Computed Fermi velocity and density of states near the Fermi level of crystals that contain nickel

The following table holds the Fermi velocity and density of states near the Fermi level of 9 crystals that contain nickel. All values come from calculations with RPBE in GPAW. The structures come from a prior relaxation with PBE.

```
crystal  structure  mean Fermi velocity (×10⁵ m/s)  DOS within 0.2 eV of the Fermi level (states/eV per atom)
NiRu2    CdI2 type                           3.577                                                        1.4
NiRuBi2      P-3m1                           4.975                                                        0.7
MnGaNi2    Heusler                           4.296                                                        0.7
CoNiB2        Amm2                           3.221                                                        0.5
NiAuBi2      P-3m1                           6.111                                                        0.5
NiAuSn2      P-3m1                           7.146                                                        0.5
NiGe          Pmmn                           5.625                                                        0.3
NiAs2     fluorite                           5.403                                                        0.3
YNiC2         Amm2                           3.557                                                        0.3
```

The Fermi velocity is highest for NiAuSn2, at 7.146 ×10⁵ m/s, and lowest for CoNiB2, at 3.221 ×10⁵ m/s. For these crystals, knowing the density of states near the Fermi level tells us little about the Fermi velocity.